Below are the density and lattice parameter a of 9 crystals of space group Pa-3 that contain tellurium. All values come from calculations with MACE-MPA-0 in MACE.

| crystal | density (g/cm³) | a (Å) |
|---|---|---|
| RhTe2 | 8.584 | 6.5195 |
| FeTe2 | 8.473 | 6.2473 |
| HfTe2 | 8.023 | 7.1076 |
| PdTe2 | 7.984 | 6.7005 |
| VTe2 | 6.630 | 6.7438 |
| ZrTe2 | 6.261 | 7.1629 |
| TiTe2 | 6.204 | 6.8718 |
| SnTe2 | 5.606 | 7.6231 |
| MgTe2 | 5.164 | 7.1105 |

The lattice parameter a mostly runs against the density: crystals with a higher density generally show a smaller lattice parameter a. Compare HfTe2 with VTe2: the density is higher for HfTe2 (8.023 g/cm³) than for VTe2 (6.630 g/cm³), while the lattice parameter a of HfTe2 (7.1076 Å) is larger than that of VTe2 (6.7438 Å). This is an exception to the tendency. Consider TiTe2 6.8718 Å, ZrTe2 7.1629 Å, HfTe2 7.1076 Å. Moving one element down its group changes the lattice parameter a, but not always in the same direction.